The table holds 17 crystals of space group Pm with their mean nearest-neighbour distance and minimum direct gap, all calculated with LDA using SIESTA 5.4.2.

| crystal | mean nearest-neighbour distance (Å) | minimum direct gap (eV) |
|---|---|---|
| ZnBe3O4 | 1.6645 | 3.893 |
| Zr2HfTiO8 | 1.9202 | 3.592 |
| Li2H2SO | 1.4335 | 3.178 |
| Li2H2SeO | 1.4770 | 2.691 |
| HfTi2SiO8 | 1.8774 | 1.697 |
| TaV2SbO10 | 1.8001 | 1.561 |
| Al2Ga2As3P | 2.4014 | 1.382 |
| W3MoSe6S2 | 2.4589 | 1.218 |
| WTeSe | 2.5964 | 0.932 |
| W2Mo2Te6SeS | 2.5911 | 0.803 |
| WSnO5 | 1.8965 | 0.790 |
| Ge2Sn2Se3S | 2.6496 | 0.749 |
| Ge3SnSe3S | 2.5611 | 0.735 |
| Sn4TeSeS2 | 2.7052 | 0.681 |
| Zn5HgSe6 | 2.4526 | 0.656 |
| ZrHf3Se2S6 | 2.5274 | 0.363 |
| MgZn3Cd4O8 | 1.9955 | 0.334 |

I see a tendency for the minimum direct gap to be smaller where the mean nearest-neighbour distance is larger. One exception is WTeSe: its mean nearest-neighbour distance is larger than that of MgZn3Cd4O8 (2.5964 Å against 1.9955 Å), yet its minimum direct gap is larger (0.932 eV against 0.334 eV).